For 17 crystals of space group P-4m2, the minimum optical phonon frequency, elastic constant C11 and density were calculated with MACE-MPA-0 using MACE, and the results are given below.

```
crystal      min. optical phonon at Γ (cm⁻¹)  C11 (GPa)  density (g/cm³)
WSiC2                                 194.79        307            8.450
TaSiC2                                173.38        260            7.990
NbSiC2                                167.65        219            4.943
V2CoNiSi2                             162.09        282            5.584
NbFeCo3Cu3                            114.77        224            8.806
V3Mn3Ga2N2                            101.89        256            6.736
Mn2CoCuSb2                             93.91        157            7.428
ZnCuO2                                 90.96        154            5.521
CrFeNi3Pt3                             90.30        285           13.579
Co3Cu3Sb2                              85.74        190            9.369
Mn2Au3Rh3                              76.27        215           13.419
Fe2Ni3Au3                              66.31        197           13.055
Mg3Cu8Pd                               63.01        159            6.727
RbTaCuN2                               45.34        116            6.602
Cs2K3NaTeO2                            34.67         31            2.893
La2MoSbSe2                             26.07         91            6.777
La2MoSbTe2                             14.66         69            6.891
```

The highest minimum optical phonon frequency in the table belongs to WSiC2, at 194.79 cm⁻¹, and the lowest to La2MoSbTe2, at 14.66 cm⁻¹. A higher elastic constant C11 is, as a rule, accompanied by a higher minimum optical phonon frequency.

CrFeNi3Pt3 and NbSiC2 go against this tendency. The elastic constant C11 of CrFeNi3Pt3 is higher (285 GPa against 219 GPa), yet its minimum optical phonon frequency is lower: 90.30 cm⁻¹ against 167.65 cm⁻¹. Another case runs against the trend: Mn2Au3Rh3 has a higher elastic constant C11 than Mn2CoCuSb2 (215 GPa and 157 GPa), but the minimum optical phonon frequency of Mn2Au3Rh3 is lower, with 76.27 cm⁻¹ against 93.91 cm⁻¹. NbSiC2 and Mn2Au3Rh3 show that a similar elastic constant C11 need not mean a similar minimum optical phonon frequency. The elastic constants C11 are 219 GPa and 215 GPa, the minimum optical phonon frequencies 167.65 cm⁻¹ and 76.27 cm⁻¹.